Results for crystals that contain hafnium: minimum direct gap, volume per atom and density

I've put the minimum direct gap, volume per atom and density of 13 crystals that contain hafnium into the table below. The figures come from rev-vdW-DF2 calculations run in VASP.

```
crystal        structure  minimum direct gap (eV)  volume per atom (Å³)  density (g/cm³)
HfPtSi      half-Heusler                    2.103                18.674           11.905
HfO2                I4/m                    4.386                14.154            8.231
HfGeO4             P-4m2                    1.056                10.604            8.224
Hf2PtSe4S2          P3m1                    1.017                22.734            7.564
Hf4Se7S             P3m1                    1.172                24.478            7.342
HfSe2               R-3m                    1.360                25.581            7.279
HfPtS4             P-3m1                    1.216                20.372            6.817
HfSnSeS3            P3m1                    1.385                23.186            5.638
HfSn2Se3S3            Cm                    0.628                24.592            5.620
Hf4TiSnS12           P-1                    0.313                21.743            5.368
MgHfGe2O5           P3m1                    1.000                15.177            5.204
HfTiS4             P-3m1                    0.423                20.425            4.805
Zr2HfTiS8           P3m1                    0.412                21.421            4.298
```

- There is a general tendency for the minimum direct gap to be larger where the density is higher.
- HfGeO4 has a higher density than HfSnSeS3 (8.224 g/cm³ against 5.638 g/cm³), but its minimum direct gap, 1.056 eV, is smaller than that of HfSnSeS3, 1.385 eV.
- Comparing Hf2PtSe4S2 with HfPtS4 turns up another exception. The density of Hf2PtSe4S2 is higher at 7.564 g/cm³, against 6.817 g/cm³ for HfPtS4, whereas its minimum direct gap is smaller, at 1.017 eV against 1.216 eV.
- If you take the 3 crystals that contain platinum, their mean density comes to 8.762 g/cm³, against 6.201 g/cm³ for the remainder.
- The density hardly differs between HfO2 (8.231 g/cm³) and HfGeO4 (8.224 g/cm³), whereas the minimum direct gap does: 4.386 eV for HfO2, 1.056 eV for HfGeO4.
- Of all the crystals here, HfPtSi has the highest density (11.905 g/cm³) and Zr2HfTiS8 the lowest (4.298 g/cm³).